### Band gap, density of states near the Fermi level, volume per atom and density calculated for crystals of space group I4/mcm

The table below gives the band gap, density of states near the Fermi level, volume per atom and density for 8 crystals of space group I4/mcm. All values were obtained from vdW-DF-cx calculations carried out in SIESTA 5.4.2.

```
crystal  band gap (eV)  DOS within 0.2 eV of the Fermi level (states/eV per atom)  volume per atom (Å³)  density (g/cm³)
KC3               0.00                                                        2.6                28.682              1.1
CsAgF3            0.00                                                        0.3                17.395              5.7
KP3               0.00                                                        2.6                45.828              1.2
KN3               0.00                                                        2.0                27.549              1.2
Hf2Ni             0.00                                                        1.0                17.410             13.2
GaAgTe2           0.00                                                        0.2                25.249              7.1
LiGaTe2           0.00                                                        0.1                26.104              5.3
Zr2Ni             0.00                                                        1.0                17.814              7.5
```

A larger volume per atom is, for most of the crystals, accompanied by a lower density. For Zr2Ni and CsAgF3 the trend is reversed: Zr2Ni has the larger volume per atom of the two (17.814 Å³ against 17.395 Å³), while its density is higher (7.5 g/cm³ against 5.7 g/cm³). Because density is the ratio of mean atomic mass to volume per atom, Zr2Ni can be denser than CsAgF3 while having the larger volume per atom. Its atoms are heavier on average (80.4 u compared with 59.6 u), and this fully explains the difference.